Computed values of density of states at the Fermi level and formation energy for crystals of three elements

For 6 crystals of three elements, the density of states at the Fermi level and formation energy were calculated with LDA, using SIESTA 5.4.2, and the results are collected in the following table. The mean atomic mass is included for reference. It is fixed by the formula and does not come from the calculations.

| crystal | mean atomic mass (u) | DOS at the Fermi level (states/eV per atom) | formation energy (eV/atom) |
|---|---|---|---|
| AgAuSn2 (Imm2) | 136 | 0.339 | -0.0663 |
| CoAuSn2 (Imm2) | 123 | 0.560 | -0.0686 |
| CdGeN2 (P3m1) | 53 | 0.125 | -0.0879 |
| ZrWC2 (P4/mmm) | 75 | 0.355 | -0.4201 |
| ZrTaC2 (P4/mmm) | 74 | 0.280 | -0.8563 |
| YInN2 (P4/mmm) | 58 | 0.026 | -1.2260 |

Of the crystals listed, CoAuSn2 has the highest density of states at the Fermi level (0.560 states/eV per atom), while YInN2 has the lowest density of states at the Fermi level (0.026 states/eV per atom). Crystals with a higher density of states at the Fermi level are generally found to have a higher mean atomic mass as well, although the trend is not followed in every case. An exception to this is found in CoAuSn2 and AgAuSn2. The density of states at the Fermi level of CoAuSn2 is higher (0.560 states/eV per atom against 0.339 states/eV per atom), yet its mean atomic mass is lower, at 123 u compared with 136 u.